The minimum direct gaps given here for 9 crystals that contain antimony were obtained by calculation, with PBEsol+D3 as the method and GPAW as the code. These calculations start from structures relaxed in a preceding step with PBE. Unlike the other columns, the mean atomic mass comes from the formula of each crystal rather than from the calculations.

```
crystal       structure  mean atomic mass (u)  minimum direct gap (eV)
LiSbO2             Pmma                 40.17                     2.08
SiSb2O7          P6_3/m                 38.36                     1.78
Al4SbAs3             Cm                 56.81                     0.91
Na2SbH2Cl            Pm                 34.20                     0.64
B4Sb3P             Amm2                 54.94                     0.59
Al2In2SbAs2P       Pmm2                 73.27                     0.34
Al4Sb3P            Amm2                 63.02                     0.28
AlGa2SbAs2         Imm2                 73.01                     0.21
GaAlSb2            P3m1                 85.06                     0.16
```

Looking at the minimum direct gap column, LiSbO2 stands at the top with 2.08 eV, whereas GaAlSb2, at 0.16 eV, has the smallest minimum direct gap of the table. For most pairs of crystals in the table, the one whose minimum direct gap is larger has the lower mean atomic mass. A counterexample appears with LiSbO2 and Na2SbH2Cl: with 2.08 eV against 0.64 eV, LiSbO2 has the larger minimum direct gap, and still its mean atomic mass is higher, at 40.17 u compared with 34.20 u. The 5 crystals that contain aluminium have a mean minimum direct gap of 0.38 eV, while the remaining crystals average 1.27 eV.